# The elastic constant C11, density, Debye temperature and elastic constant C44 of crystals that contain iridium

The elastic constant C11, density, Debye temperature and elastic constant C44 of 10 crystals that contain iridium are shown below. They were computed with UPET 0.3.1 at the PET-OMat-S level.

| crystal | C11 (GPa) | density (g/cm³) | elastic Debye temperature (K) | C44 (GPa) |
|---|---|---|---|---|
| AlCuIr (half-Heusler) | 161 | 10.2 | 76 | 5.02 |
| CoIrSi4 (P4/mmm) | 242 | 7.1 | 372 | 63.24 |
| CuIr (WC type) | 401 | 15.7 | 317 | 48.49 |
| IrSn (P6/mmm) | 255 | 12.6 | 282 | 53.33 |
| LaGa5Ir (P4/mmm) | 161 | 8.1 | 308 | 57.39 |
| In2Ir (antifluorite) | 126 | 10.6 | 160 | 18.61 |
| SrIrAs (P6_3/mmc) | 154 | 8.2 | 208 | 25.41 |
| TaIrSn (half-Heusler) | 280 | 13.5 | 277 | 68.28 |
| AlCu2Ir (R3m) | 282 | 11.0 | 256 | 33.33 |
| MgIr3N (Pm-3m) | 351 | 14.8 | 322 | 72.31 |

Crystals with a higher density mostly have a higher elastic constant C11 as well. In2Ir goes against this tendency when set beside CoIrSi4. Its density is higher (10.6 g/cm³ against 7.1 g/cm³). Its elastic constant C11 is lower (126 GPa against 242 GPa).